Crystals that contain selenium: Debye temperature, elastic constant C13, elastic constant C33 and c-axis lattice thermal conductivity at 300 K

For 9 crystals that contain selenium, the table gives the Debye temperature, elastic constant C13, elastic constant C33 and c-axis lattice thermal conductivity at 300 K. These are calculated values, obtained with PET-OMat-S in UPET.

```
crystal      structure  elastic Debye temperature (K)  C13 (GPa)  C33 (GPa)  c-axis lattice thermal conductivity at 300 K (W/(m K))
CdSe          wurtzite                            186      30.32         75                                                    9.44
K6SeS2          I4/mmm                            207       9.80         31                                                    1.37
GaCuHg2Se4         I-4                            191      42.20         63                                                    1.12
RbLiSe          P4/nmm                            215      13.69         30                                                    0.95
MgCdSeS           P3m1                            232      32.67         78                                                    8.90
MgCd5Te4Se2       P3m1                            166      24.83         63                                                    2.97
Al4CdAs4Se         R3m                            329      32.25        127                                                    4.85
BeCd5Te4Se2       P3m1                            176      26.69         76                                                    2.34
Al2Se3            R-3c                            343      42.56        132                                                    6.00
```

Of all the crystals in the table, CdSe has the highest c-axis lattice thermal conductivity at 300 K, 9.44 W/(m K), and RbLiSe the lowest, 0.95 W/(m K). On the whole, the c-axis lattice thermal conductivity at 300 K is higher where the elastic constant C33 is higher, although this is a tendency and not a strict rule. Al4CdAs4Se and CdSe go against this. Although Al4CdAs4Se has the higher elastic constant C33 of the two (127 GPa and 75 GPa), its c-axis lattice thermal conductivity at 300 K of 4.85 W/(m K) is lower than the 9.44 W/(m K) of CdSe.